Values of minimum direct gap and electron affinity across films that contain lead

We report the calculated minimum direct gap and electron affinity of 11 films that contain lead. All values come from PBE runs in PySCF 2.15.1. The crystal structures were relaxed beforehand with PBEsol.

| crystal | crystal structure | film | minimum direct gap (eV) | electron affinity (eV) |
|---|---|---|---|---|
| SnPbTeSe(11-20) | R3m | 8.7 Å | 0.83 | 3.85 |
| SnPb2TeSe2(100) | Imm2 | 8.7 Å | 0.52 | 3.81 |
| SnPbSe2(11-20) | R-3m | 8.5 Å | 0.86 | 3.69 |
| Pb3TeSe2(110) | I4/mmm | 12.5 Å | 0.81 | 3.61 |
| Pb3TeSeS(100) | I4mm | 4.4 Å | 1.39 | 3.49 |
| Pb2SeS(100) | Pmn2_1 | 8.6 Å | 1.12 | 3.42 |
| PbS(001) | rock salt | 8.9 Å | 0.95 | 3.38 |
| SnPbTeS(11-20) | R3m | 4.3 Å | 1.32 | 3.34 |
| Pb2TeS(11-20) | R-3m | 4.4 Å | 1.59 | 3.31 |
| PbSe(110) | rock salt | 4.4 Å | 1.74 | 3.21 |
| CsPbBr3(010) | Pnma | 6.8 Å | 3.52 | 2.38 |

At the extremes of electron affinity lie SnPbTeSe(11-20), with 3.85 eV, and CsPbBr3(010), with 2.38 eV. Crystals with a larger minimum direct gap tend to have a smaller electron affinity. The trend does not hold for Pb3TeSeS(100) and PbS(001). Although the minimum direct gap of Pb3TeSeS(100) is larger (1.39 eV versus 0.95 eV), its electron affinity, 3.49 eV, is larger than that of PbS(001), 3.38 eV. Averaged over the 7 crystals that contain selenium, the electron affinity is 3.58 eV. The remaining crystals average 3.10 eV.